A worked example: lattice parameter a and Young's modulus in crystals with the fcc structure

Each row of the table is one of 10 crystals with the fcc structure, and the columns give the lattice parameter a and Young's modulus. These values were obtained by calculation with rev-vdW-DF2 in CP2K 2026.2.

```
crystal  a (Å)  Young's modulus (GPa)
Hf        4.46                  125.7
Au        4.12                   63.7
Ti        4.08                   94.1
Al        4.05                   70.2
Pd        3.93                  135.9
Re        3.90                  491.0
Tc        3.86                  373.3
Ir        3.85                  583.3
Cu        3.63                  139.9
Mn        3.50                  330.1
```

As a rough rule, crystals with a higher Young's modulus tend to have a smaller lattice parameter a. Not every pair follows this rule. Re has a higher Young's modulus than Cu (491.0 GPa against 139.9 GPa), yet its lattice parameter a is larger: 3.90 Å against 3.63 Å.

A second case worth looking at involves Hf and Al. Here Hf has the higher Young's modulus, with 125.7 GPa against 70.2 GPa for Al. Its lattice parameter a, however, is larger, at 4.46 Å compared with 4.05 Å for Al. Start by finding the ends of the range. Ir has the highest Young's modulus in the table, 583.3 GPa, and Au has the lowest Young's modulus, 63.7 GPa.